# Computed maximum zone-centre phonon frequency without LO shift and shear modulus for crystals that contain sulfur

In a series of UPET calculations with PET-OMat-S+D3(BJ), the maximum zone-centre phonon frequency without LO shift and shear modulus were determined for 9 crystals that contain sulfur, and the table summarizes the outcome.

```
crystal,structure,"max. phonon at Γ, no LO shift (cm⁻¹)",shear modulus (GPa)
Al8Se5S3,Cm,471,18
ZrSnSe2S2,P-3m1,338,24
Hf3SeS5,P3m1,332,29
Zn3CdSe2S2,P3m1,320,25
InS,R3m,287,18
Sn2Se3S,P2_1/m,287,19
ZnHg2S3,I-4m2,286,19
BiSb3Te3S3,R3m,224,14
BaS,rock salt,147,25
```

Comparing the maximum zone-centre phonon frequency without LO shift with the shear modulus, we find no consistent pattern in these data.